**Density, volume per atom and band gap in a set of crystals that contain gallium**

The table below gives the density, volume per atom and band gap of 10 crystals that contain gallium, calculated with HSE06 in VASP.

| crystal | structure | density (g/cm³) | volume per atom (Å³) | band gap (eV) |
|---|---|---|---|---|
| GaF | CsCl type | 4.6 | 15.9 | 0.76 |
| GaAlAs2 | P4/mmm | 5.5 | 18.6 | 0.00 |
| Ga2BAs3 | P3m1 | 5.3 | 19.7 | 0.78 |
| Ga3BAs4 | Amm2 | 5.3 | 20.4 | 0.92 |
| Al2GaP3 | Imm2 | 2.9 | 20.5 | 2.28 |
| GaAlAs2 | P-4m2 | 4.5 | 22.8 | 1.87 |
| GaAl3As4 | Pmm2 | 4.1 | 22.9 | 2.09 |
| GaInP2 | P-4m2 | 4.5 | 22.9 | 1.78 |
| GaIn3P4 | P-4m2 | 4.6 | 24.3 | 1.53 |
| Ga3SbAs2 | Imm2 | 5.4 | 24.7 | 0.91 |

Crystals with a higher density tend to have a smaller band gap. Compare Ga3BAs4 with GaF: the density is 5.3 g/cm³ for Ga3BAs4 and 4.6 g/cm³ for GaF, so Ga3BAs4 has the higher density. Its band gap, however, is larger, 0.92 eV against 0.76 eV. The band gap ranges from 0.00 eV for GaAlAs2 (P4/mmm) to 2.28 eV for Al2GaP3. The 3 crystals that contain phosphorus have a mean band gap of 1.86 eV, while the others have a mean of 1.05 eV.